## Maximum atomic spin moment and volume per atom of crystals of space group F-43m

Each row gives one of 10 crystals of space group F-43m. The columns hold the maximum atomic spin moment and volume per atom, as calculated with AM05 in VASP 6.6.1.

```
crystal	max. spin moment of an atom (μB)	volume per atom (Å³)
CoNi2Cu	1.6	10.647
CoNi2Ru	1.6	11.312
GaFe2Co	2.5	11.153
Fe2CoPb	2.7	13.481
MnCoNi2	2.9	10.879
MnAlNiSn	3.2	14.919
MnFeAgGe	3.2	13.552
MnCoAgGe	3.4	13.423
MnInNiSn	3.5	17.261
MnAgPtGe	3.7	15.203
```

The volume per atom is largest for MnInNiSn, with 17.261 Å³. It is smallest for CoNi2Cu, with 10.647 Å³. In this table, the maximum atomic spin moment tends to be larger where the volume per atom is larger. CoNi2Ru has a larger volume per atom than MnCoNi2, at 11.312 Å³ against 10.879 Å³. Yet its maximum atomic spin moment is smaller, at 1.6 μB against 2.9 μB. CoNi2Ru and GaFe2Co have nearly the same volume per atom, at 11.312 Å³ and 11.153 Å³. Their maximum atomic spin moment differs clearly, at 1.6 μB and 2.5 μB. The 6 crystals that contain cobalt have a mean volume per atom of 11.816 Å³. The others have a mean of 15.234 Å³.